Below are 10 crystals that contain oxygen with their band gap and effective hole mass. We computed them with r2SCAN, using GPAW.

| crystal | band gap (eV) | hole mass (mₑ) |
|---|---|---|
| Ca4Sb2O (I4/mmm) | 1.302 | 0.30 |
| TaBiO4 (P-4m2) | 1.419 | 0.83 |
| MgZn3O4 (P3m1) | 1.678 | 0.78 |
| BaSr2Sn3O9 (P-3m1) | 1.960 | 1.04 |
| CaZnO2 (Cmmm) | 2.133 | 3.52 |
| Ba2SrTi3O9 (Cm) | 2.553 | 1.19 |
| YNbO4 (Cmmm) | 2.737 | 2.28 |
| ScAlSnPbO6 (R3) | 2.809 | 1.86 |
| NbAlSi2O8 (I-4m2) | 3.657 | 1.85 |
| CaZr2PbO6 (I-42m) | 3.790 | 1.27 |

In most cases, the crystal with the larger band gap also has the larger effective hole mass. Not all crystals follow this. CaZr2PbO6 has a larger band gap than CaZnO2, 3.790 eV against 2.133 eV. Its effective hole mass, 1.27 mₑ, is still smaller than the 3.52 mₑ of CaZnO2. NbAlSi2O8 and YNbO4 are also an exception. NbAlSi2O8 has the larger band gap (3.657 eV against 2.737 eV), but its effective hole mass is smaller: 1.85 mₑ against 2.28 mₑ.